### Table of maximum zone-centre phonon frequency without LO shift, Debye temperature, elastic constant C12 and elastic constant C44 for crystals of space group R3m

For 11 crystals of space group R3m we computed the maximum zone-centre phonon frequency without LO shift, Debye temperature, elastic constant C12 and elastic constant C44 at the PET-OMAD-S level in UPET. The results are given in the following table.

<table>
<tr><th>crystal</th><th>max. phonon at Γ, no LO shift (cm⁻¹)</th><th>elastic Debye temperature (K)</th><th>C12 (GPa)</th><th>C44 (GPa)</th></tr>
<tr><td>Si7SnC8</td><td>895.66</td><td>926</td><td>106.95</td><td>124</td></tr>
<tr><td>CdHgS2</td><td>289.52</td><td>182</td><td>48.91</td><td>14</td></tr>
<tr><td>MgCdSe2</td><td>272.56</td><td>191</td><td>40.90</td><td>12</td></tr>
<tr><td>ZnHgSe2</td><td>208.11</td><td>192</td><td>39.00</td><td>18</td></tr>
<tr><td>HfTaC</td><td>629.69</td><td>227</td><td>118.07</td><td>16</td></tr>
<tr><td>Cd2PCl</td><td>304.25</td><td>176</td><td>45.46</td><td>6</td></tr>
<tr><td>AlGa3InAs5</td><td>357.68</td><td>293</td><td>38.85</td><td>29</td></tr>
<tr><td>TiVMoC2</td><td>695.13</td><td>589</td><td>113.84</td><td>73</td></tr>
<tr><td>Al3InSb4</td><td>322.68</td><td>252</td><td>30.89</td><td>22</td></tr>
<tr><td>Al2CuAg</td><td>315.33</td><td>248</td><td>82.21</td><td>10</td></tr>
<tr><td>Sn4Se3S5</td><td>302.74</td><td>259</td><td>22.53</td><td>22</td></tr>
</table>

- Broadly speaking, the crystals whose elastic constant C44 is higher are also the ones whose Debye temperature is higher.
- The trend does not hold for CdHgS2 and Al2CuAg. The elastic constant C44 is 14 GPa for CdHgS2 and 10 GPa for Al2CuAg, while the Debye temperature is 182 K for CdHgS2, which is lower than the 248 K of Al2CuAg.
- If we take only the 3 crystals that contain carbon, the mean Debye temperature is 581 K. For the rest it is 224 K.
- The highest Debye temperature in the table belongs to Si7SnC8 (926 K), and the lowest to Cd2PCl (176 K).